Films with (11-20) faces: ionisation energy, electron affinity and mean nearest-neighbour distance

Each row is one of 7 films with (11-20) faces. The columns give the ionisation energy, electron affinity and mean nearest-neighbour distance. These were calculated in the unnamed plane-wave code with PBE.

\begin{tabular}{lrrrrr}
\hline
crystal & crystal structure & film & ionisation energy (eV) & electron affinity (eV) & mean nearest-neighbour distance (Å) \\
\hline
Cs4PBr(11-20) & R-3m & 15.6 Å & 1.936 & 1.884 & 3.4880 \\
KYS2(11-20) & R-3m & 4.1 Å & 5.335 & 2.305 & 2.7395 \\
CdHgSeS(11-20) & P3m1 & 8.6 Å & 5.751 & 4.556 & 2.5579 \\
GaInSe3(11-20) & R3c & 13.6 Å & 5.838 & 5.247 & 2.4576 \\
Zn3CdS4(11-20) & P3m1 & 3.9 Å & 6.184 & 3.508 & 2.2910 \\
LiNbO3(11-20) & R3c & 10.4 Å & 6.665 & 3.498 & 1.8827 \\
PdPtF6(11-20) & R-3 & 10.5 Å & 7.917 & 7.849 & 1.9587 \\
\hline
\end{tabular}

The ionisation energy and the mean nearest-neighbour distance tend to move in opposite directions. A higher ionisation energy mostly goes with a smaller mean nearest-neighbour distance. The tendency does not hold for PdPtF6(11-20) and LiNbO3(11-20). The ionisation energy of PdPtF6(11-20) is higher (7.917 eV, against 6.665 eV for LiNbO3(11-20)). Its mean nearest-neighbour distance is larger (1.9587 Å, against 1.8827 Å). The mean nearest-neighbour distance ranges from 1.8827 Å for LiNbO3(11-20) to 3.4880 Å for Cs4PBr(11-20).